The following table gives calculated minimum optical phonon frequency and lattice parameter b for 16 crystals of space group Ama2. The calculations used MACE-MPA-0 and were carried out with MACE 0.3.16.

```
crystal,min. optical phonon at Γ (cm⁻¹),b (Å)
SnPb2Se4,18.4,10.75
Mn2FeSn,80.5,9.57
Fe3RuW2,71.2,8.29
VMn2Sn,27.1,9.83
Al4Sb2AsP,61.1,8.33
Ga4Sb2AsP,49.0,8.36
VCr2Sn,-32.4,9.89
VMnBe,77.7,7.81
CdCu2SiSe4,-80.6,7.96
Ni2CuSn,81.6,9.37
MgCuO2,49.8,7.89
SiGe,83.6,11.16
VFe2Sn,32.5,9.73
VCu2Sn,66.4,9.69
MgCoO2,37.9,7.88
MgMn2Ir,66.3,9.60
```

Of the crystals listed, SiGe has the highest minimum optical phonon frequency (83.6 cm⁻¹) and CdCu2SiSe4 the lowest (−80.6 cm⁻¹). Within the present data, the minimum optical phonon frequency gives little indication of the lattice parameter b.

Phonon frequencies are listed with imaginary values shown as negative numbers. Any such value means that the structure, as given, is not stable.